Each row of the table is one of 13 point defects in crystals that contain carbon. The columns hold change in volume per atom and distance to the site's neighbours, and these were computed in UPET 0.3.1 with PET-MAD-S 1.6.

| crystal | crystal structure | defect | change in volume (%) | mean distance to neighbours (Å) |
|---|---|---|---|---|
| HfNbCN | R3m | 25% Zr | 0.52 | 2.28 |
| Si3GeC2 | I-4m2 | Sb-doped, cell of 30 atoms | 3.53 | 2.16 |
| Ta3NbSi4C8 | P3m1 | 25% Sb | 9.60 | 2.45 |
| MoSi4C5 | P3m1 | 5% N | -0.61 | 1.98 |
| Si3C | Imm2 | 8.33% B | -5.41 | 1.67 |
| Ta2W3C2N3 | P3m1 | 16.7% H | -0.65 | 2.15 |
| Hf4CN3 | Pm-3m | 12.5% P | 1.57 | 2.43 |
| Zr5C2N3 | R-3m | 16.7% P | 2.73 | 2.49 |
| TaNbCN | P3m1 | 25% F | 1.21 | 2.34 |
| SiC | P6_3mc | 6.25% Ni | 0.06 | 1.94 |
| Ti3CN2 | P-3m1 | Sn-doped, cell of 24 atoms | 2.38 | 2.17 |
| ScTaC2 | Pmmn | 6.25% B | 0.66 | 2.31 |
| TaNbC2 | Pmma | Sn-doped, cell of 32 atoms | 0.94 | 2.29 |

Sorting the rows by distance to the site's neighbours reveals a pattern. Crystals whose distance to the site's neighbours is larger tend to have a change in volume per atom that is larger, though not in every case. TaNbCN with 25% F and Sb-doped Si3GeC2 go against this tendency. TaNbCN with 25% F has the larger distance to the site's neighbours of the two (2.34 Å and 2.16 Å), but its change in volume per atom of 1.21 % is smaller than that of Sb-doped Si3GeC2, which is 3.53 %. Another exception is ScTaC2 with 6.25% B compared with Sn-doped Ti3CN2. ScTaC2 with 6.25% B has the larger distance to the site's neighbours, 2.31 Å against 2.17 Å. Yet its change in volume per atom is smaller, 0.66 % compared with 2.38 %. Of all the crystals here, Ta3NbSi4C8 with 25% Sb has the largest change in volume per atom, with 9.60 %. The smallest change in volume per atom is found for Si3C with 8.33% B, with -5.41 %. The distance to the site's neighbours alone does not fix the change in volume per atom. Ta3NbSi4C8 with 25% Sb and Hf4CN3 with 12.5% P have a similar distance to the site's neighbours, 2.45 Å and 2.43 Å, and still a clearly different change in volume per atom, 9.60 % and 1.57 %.